# Distance to the site's neighbours, maximum gap near the Fermi level and change in volume per atom of point defects in crystals that contain selenium

This table holds distance to the site's neighbours, maximum gap near the Fermi level and change in volume per atom for 9 point defects in crystals that contain selenium. The calculations used PBE+D3(BJ) as implemented in GPAW.

| crystal | crystal structure | defect | mean distance to neighbours (Å) | max. gap near the Fermi level (eV) | change in volume (%) |
|---|---|---|---|---|---|
| Mo2Se3S | P3m1 | Re-doped, cell of 24 atoms | 2.5148 | 0.5 | -1.36 |
| WMoSe4 | P-3m1 | V-doped, cell of 36 atoms | 2.4791 | 0.5 | -0.57 |
| WTeSe | P-6m2 | Nb-doped, cell of 24 atoms | 2.7555 | 0.5 | 0.98 |
| WMoSe2S2 | P3m1 | Cl-doped, cell of 24 atoms | 2.5057 | 0.4 | -0.84 |
| Sn3Se4S2 | P3m1 | 12.5% Cl | 2.7942 | 0.4 | 1.60 |
| Hf3Se2S4 | Cm | Bi-doped, cell of 27 atoms | 3.0293 | 0.4 | 1.45 |
| W2SeS3 | P-3m1 | 16.7% As | 2.6324 | 0.3 | 0.40 |
| WSe2 | P6_3/mmc | 25% Ta, +0.8% biaxial strain in the (0001) plane | 2.5718 | 0.2 | -0.07 |
| W2Mo2Te3Se5 | P3m1 | Nb-doped, cell of 36 atoms | 2.6523 | 0.2 | 0.27 |

Of all crystals here, Bi-doped Hf3Se2S4 has the largest distance to the site's neighbours (3.0293 Å) and V-doped WMoSe4 the smallest distance to the site's neighbours (2.4791 Å). Crystals with a larger distance to the site's neighbours mostly have a larger change in volume per atom as well. Compare Re-doped Mo2Se3S and V-doped WMoSe4. Re-doped Mo2Se3S has a larger distance to the site's neighbours (2.5148 Å, against 2.4791 Å for V-doped WMoSe4), but a smaller change in volume per atom (-1.36 %, against -0.57 %). Of the crystals, 4 contain molybdenum. Their mean distance to the site's neighbours is 2.5380 Å, against 2.7566 Å for the others.